**Crystals that contain tin and their density and mean nearest-neighbour distance**

For 14 crystals that contain tin, the density and mean nearest-neighbour distance were calculated with rev-vdW-DF2. The program used was Quantum ESPRESSO. The table below shows the results. Only the mean atomic mass does not come from the calculations. It is computed from the formula.

```
crystal,structure,density (g/cm³),mean atomic mass (u),mean nearest-neighbour distance (Å)
SnGeSiC,R3m,5.44,57.9,2.1480
Sn2OF2,C2/m,5.14,58.3,2.1342
CuSnS2,P4mm,5.06,61.6,2.4451
SiSnAsP,R3m,4.60,63.2,2.4056
Ge5SnC2,P3m1,5.97,63.2,2.2391
ZrSnSe2S2,P3m1,4.91,72.0,2.6377
CdSnS2,P4mm,5.06,73.8,2.6427
Ge3SnSe3S,Pm,5.26,75.7,2.5600
SnSeS,P-3m1,5.15,76.6,2.6565
Ge2Sn2Se3S,Pm,5.45,81.5,2.6386
SnSe,P4/nmm,5.92,98.8,2.8897
Hf2Ge2SnC,P3m1,8.24,105.5,2.4216
SnPbBr4,R-3m,5.11,107.6,3.0399
SnBiSbSe4,R3m,6.77,109.3,2.8588
```

Among these crystals, the mean nearest-neighbour distance ranges from 2.1342 Å for Sn2OF2 to 3.0399 Å for SnPbBr4. The table shows a tendency for the mean nearest-neighbour distance to increase with the mean atomic mass. Some crystals do not fit this tendency. Hf2Ge2SnC and CdSnS2 do not follow this tendency. Hf2Ge2SnC has the higher mean atomic mass (105.5 u against 73.8 u), but its mean nearest-neighbour distance is smaller (2.4216 Å against 2.6427 Å).